### Calculated maximum zone-centre phonon frequency without LO shift, mean nearest-neighbour distance and minimum optical phonon frequency for crystals of three elements

This report covers 10 crystals of three elements. Their maximum zone-centre phonon frequency without LO shift, mean nearest-neighbour distance and minimum optical phonon frequency were obtained from rVV10 calculations carried out with Quantum ESPRESSO.

```json
[
  {"crystal": "NaNbS2 (P6_3/mmc)", "max. phonon at Γ, no LO shift (cm⁻¹)": 395, "mean nearest-neighbour distance (Å)": 2.60, "min. optical phonon at Γ (cm⁻¹)": 56.34},
  {"crystal": "Al2PN (R3m)", "max. phonon at Γ, no LO shift (cm⁻¹)": 623, "mean nearest-neighbour distance (Å)": 2.05, "min. optical phonon at Γ (cm⁻¹)": 153.89},
  {"crystal": "HfPtSi (half-Heusler)", "max. phonon at Γ, no LO shift (cm⁻¹)": 244, "mean nearest-neighbour distance (Å)": 2.66, "min. optical phonon at Γ (cm⁻¹)": 174.82},
  {"crystal": "SrRu2O6 (P-31m)", "max. phonon at Γ, no LO shift (cm⁻¹)": 631, "mean nearest-neighbour distance (Å)": 2.02, "min. optical phonon at Γ (cm⁻¹)": 106.45},
  {"crystal": "Au2Ge2Te5 (P-3m1)", "max. phonon at Γ, no LO shift (cm⁻¹)": 145, "mean nearest-neighbour distance (Å)": 2.96, "min. optical phonon at Γ (cm⁻¹)": -40.12},
  {"crystal": "GeBi2Te4 (R-3m)", "max. phonon at Γ, no LO shift (cm⁻¹)": 141, "mean nearest-neighbour distance (Å)": 3.09, "min. optical phonon at Γ (cm⁻¹)": 14.87},
  {"crystal": "TiPBr (P-6m2)", "max. phonon at Γ, no LO shift (cm⁻¹)": 422, "mean nearest-neighbour distance (Å)": 2.54, "min. optical phonon at Γ (cm⁻¹)": 11.59},
  {"crystal": "WMoTe4 (P-6m2)", "max. phonon at Γ, no LO shift (cm⁻¹)": 270, "mean nearest-neighbour distance (Å)": 2.78, "min. optical phonon at Γ (cm⁻¹)": 22.44},
  {"crystal": "NaYF4 (R-3m)", "max. phonon at Γ, no LO shift (cm⁻¹)": 444, "mean nearest-neighbour distance (Å)": 2.27, "min. optical phonon at Γ (cm⁻¹)": 106.52},
  {"crystal": "Rb2CaH4 (I4/mmm)", "max. phonon at Γ, no LO shift (cm⁻¹)": 1190, "mean nearest-neighbour distance (Å)": 2.42, "min. optical phonon at Γ (cm⁻¹)": 60.91}
]
```

If you compare two crystals from the table, the one with the higher maximum zone-centre phonon frequency without LO shift usually has the smaller mean nearest-neighbour distance. The tendency does not hold for Rb2CaH4 and Al2PN. The maximum zone-centre phonon frequency without LO shift of Rb2CaH4 is higher, 1190 cm⁻¹ compared with 623 cm⁻¹, but its mean nearest-neighbour distance, 2.42 Å, is larger than that of Al2PN, 2.05 Å.

A word on the phonon table for those new to it: negative frequencies are how imaginary ones are written, and any structure that has them is not stable in this form.